Results for point defects in crystals that contain nickel: maximum atomic spin moment and density of states near the Fermi level

The table lists the maximum atomic spin moment and density of states near the Fermi level of 12 point defects in crystals that contain nickel, which we calculate with LDA in VASP 6.6.1.

\begin{tabular}{lrrrr}
\hline
crystal & crystal structure & defect & max. spin moment of an atom (μB) & DOS within 0.4 eV of the Fermi level (states/eV per atom) \\
\hline
FeNiPt2 & P4/mmm & Pd-doped, cell of 32 atoms & 2.941 & 1.1 \\
HfMnCoNi & F-43m & 25\% Fe & 2.908 & 0.9 \\
MnFeNiPt & P4mm & Cr-doped, cell of 32 atoms & 2.846 & 1.1 \\
FeNi3Pt4 & P-4m2 & Fe vacancy, cell of 31 atoms & 2.843 & 1.4 \\
Al4NiIr2Ru & R-3m & 25\% Fe & 2.775 & 0.6 \\
Fe3CoNi8 & P2/m & Fe-on-Ni antisite (site 2 of 5), cell of 24 atoms & 2.603 & 1.0 \\
MnNiP & P-62m & Sb-doped, cell of 27 atoms & 2.134 & 0.8 \\
Co2Ni2Pd & I4mm & Pt-doped, cell of 25 atoms & 1.681 & 1.2 \\
NiPt & R-3m & Pd-doped, cell of 32 atoms & 0.724 & 1.5 \\
NiPd & R-3m & 12.5\% Al & 0.685 & 1.3 \\
Ni & fcc & Ir-doped, cell of 27 atoms & 0.630 & 1.6 \\
Fe2CoNiB4 & Pm & 25\% Al & 0.609 & 0.7 \\
\hline
\end{tabular}

For these crystals, knowing the density of states near the Fermi level tells us little about the maximum atomic spin moment.